The electron affinity, ionisation energy and band gap of sheets that contain selenium

Below are 9 sheets that contain selenium with their electron affinity, ionisation energy and band gap, each calculated with LDA using GPAW. The crystal structures were relaxed beforehand with rev-vdW-DF2.

| crystal | form | electron affinity (eV) | ionisation energy (eV) | band gap (eV) |
|---|---|---|---|---|
| MoSe2 | 3 layers | 4.323 | 5.33 | 1.004 |
| PtSeS | 2 layers | 5.019 | 5.50 | 0.485 |
| Ge2Sb2Se5 | 2 layers | 5.033 | 5.23 | 0.197 |
| SnAsSe3 | 2 layers | 4.784 | 5.20 | 0.416 |
| PbSe | 4 layers | 3.927 | 4.71 | 0.780 |
| PtSnP2Se6 | 2 layers | 4.839 | 5.60 | 0.756 |
| Sb4Te5Se | single layer | 4.653 | 5.20 | 0.547 |
| Mo2SeS3 | 2 layers | 4.713 | 5.94 | 1.223 |
| CrAgP2Se6 | 2 layers | 4.794 | 5.45 | 0.657 |

In this table, Mo2SeS3 has the largest band gap, at 1.223 eV, and Ge2Sb2Se5 the smallest, at 0.197 eV. Crystals with a larger band gap mostly have a smaller electron affinity, though the trend is not strict. Compare PtSnP2Se6 and SnAsSe3. The band gap is larger for PtSnP2Se6 (0.756 eV against 0.416 eV), but the electron affinity of PtSnP2Se6 is larger (4.839 eV against 4.784 eV), contrary to the trend.